The table below lists the elastic constant C33, bulk modulus, minimum direct gap and transverse speed of sound of 11 crystals that contain aluminium, all calculated with PBE in SIESTA.

```
crystal,structure,C33 (GPa),bulk modulus (GPa),minimum direct gap (eV),transverse speed of sound (km/s)
Sc2Al2InN5,R-3m,438,202.4,2.371,4.96
YScAlN3,P3m1,412,189.7,1.528,4.93
GaAlN2,P-4m2,256,177.4,2.705,4.84
Al2S3,R-3c,177,95.8,2.690,4.44
Al6P5N,P31m,189,90.0,1.561,4.56
Al2AsP,P-4m2,115,75.0,1.508,3.84
AlInP2,R3m,137,68.7,1.506,3.26
AlAgS2,I-42d,73,64.2,2.063,1.84
AlAgTe2,I-42d,64,51.4,1.160,1.85
Al2GaSb3,I-4m2,75,47.4,0.616,2.58
AlF3,R-3c,169,35.1,7.454,4.36
```

A higher elastic constant C33 generally goes with a higher transverse speed of sound here, although individual crystals may not follow it. The rule does not hold for every pair. AlInP2 has a higher elastic constant C33 than Al2AsP (137 GPa against 115 GPa), yet a lower transverse speed of sound (3.26 km/s against 3.84 km/s).